Calculated formation energy, transverse speed of sound, density and Young's modulus for crystals that contain titanium

This entry holds the formation energy, transverse speed of sound, density and Young's modulus of 12 crystals that contain titanium, as calculated with PBEsol in the unnamed code.

<table>
<tr><th>crystal</th><th>structure</th><th>formation energy (eV/atom)</th><th>transverse speed of sound (km/s)</th><th>density (g/cm³)</th><th>Young's modulus (GPa)</th></tr>
<tr><td>TiAl6W</td><td>P4/mmm</td><td>-0.285</td><td>4.237</td><td>5.417</td><td>234.2</td></tr>
<tr><td>TiRuMo2N4</td><td>P3m1</td><td>-0.624</td><td>4.397</td><td>8.510</td><td>419.8</td></tr>
<tr><td>TiTa8NbMo2</td><td>P-1</td><td>-0.048</td><td>2.140</td><td>14.390</td><td>178.6</td></tr>
<tr><td>TiW2</td><td>I4/mmm</td><td>-0.061</td><td>2.096</td><td>14.742</td><td>177.6</td></tr>
<tr><td>Ti2Al5Ru</td><td>P4/mmm</td><td>-0.347</td><td>3.767</td><td>4.557</td><td>166.1</td></tr>
<tr><td>Zr3TiRe8</td><td>P3m1</td><td>-0.304</td><td>2.205</td><td>14.926</td><td>200.0</td></tr>
<tr><td>Hf3TiSe8</td><td>P1</td><td>-1.149</td><td>2.012</td><td>7.729</td><td>78.5</td></tr>
<tr><td>Ti5Ru3</td><td>P4/mmm</td><td>-0.592</td><td>3.547</td><td>7.718</td><td>249.2</td></tr>
<tr><td>HfTi2MoN4</td><td>P4mm</td><td>-1.479</td><td>4.024</td><td>8.818</td><td>369.6</td></tr>
<tr><td>Ti5Ru4W</td><td>P4/mmm</td><td>-0.599</td><td>3.352</td><td>9.528</td><td>277.7</td></tr>
<tr><td>Ti3Mo3Si4</td><td>Amm2</td><td>-0.668</td><td>4.329</td><td>6.292</td><td>295.1</td></tr>
<tr><td>Ti3GeN4O2</td><td>P1</td><td>-1.529</td><td>3.098</td><td>3.194</td><td>82.7</td></tr>
</table>

The highest transverse speed of sound in the table belongs to TiRuMo2N4 (4.397 km/s), the lowest to Hf3TiSe8 (2.012 km/s). In most pairs of crystals, the one with the higher Young's modulus also has the higher transverse speed of sound. The tendency does not hold for Zr3TiRe8 and Ti2Al5Ru. Although Zr3TiRe8 has the higher Young's modulus, 200.0 GPa compared with 166.1 GPa, its transverse speed of sound of 2.205 km/s is lower than the 3.767 km/s of Ti2Al5Ru. A further exception is TiTa8NbMo2 compared with Ti3GeN4O2. Although TiTa8NbMo2 has a higher Young's modulus (178.6 GPa versus 82.7 GPa), its transverse speed of sound of 2.140 km/s is lower than the 3.098 km/s found for Ti3GeN4O2.